# Results for point defects in crystals that contain hafnium: maximum gap near the Fermi level and outward shift of the neighbours

For 8 point defects in crystals that contain hafnium, the maximum gap near the Fermi level and outward shift of the neighbours were calculated with r2SCAN using VASP 6.6.1. The results are tabulated below.

```
crystal,crystal structure,defect,max. gap near the Fermi level (eV),mean outward shift of neighbours (Å)
HfSiC2,R3m,"Hf vacancy, cell of 27 atoms",0.42,0.01
HfSiSn2O8,Immm,"Hf-on-Sn antisite, cell of 24 atoms",3.11,0.00
ZrHf3O8,P-42m,"Hf vacancy (site 2 of 2), cell of 23 atoms",2.64,0.04
HfVO4,Pmn2_1,"V-on-Hf antisite, cell of 24 atoms",0.72,-0.09
Zr3HfO8,Pmm2,"Zr vacancy (site 1 of 2), cell of 23 atoms",4.52,0.21
Hf2Si3C5,P3m1,"Si vacancy (site 3 of 3), cell of 29 atoms",0.37,0.28
ZrHf2TiO8,Cmmm,"O vacancy (next to 2 Hf and 1 Zr), cell of 23 atoms",2.36,-0.01
HfGeO4,P6_3mc,"O vacancy (site 2 of 2), cell of 35 atoms",4.23,-0.33
```

The maximum gap near the Fermi level ranged from 0.37 eV for the Si vacancy in Hf2Si3C5 up to 4.52 eV for the Zr vacancy in Zr3HfO8. No clear tendency linked the maximum gap near the Fermi level to the outward shift of the neighbours among these crystals. The 3 crystals that contain silicon had a mean maximum gap near the Fermi level of 1.30 eV. The others had a mean of 2.89 eV.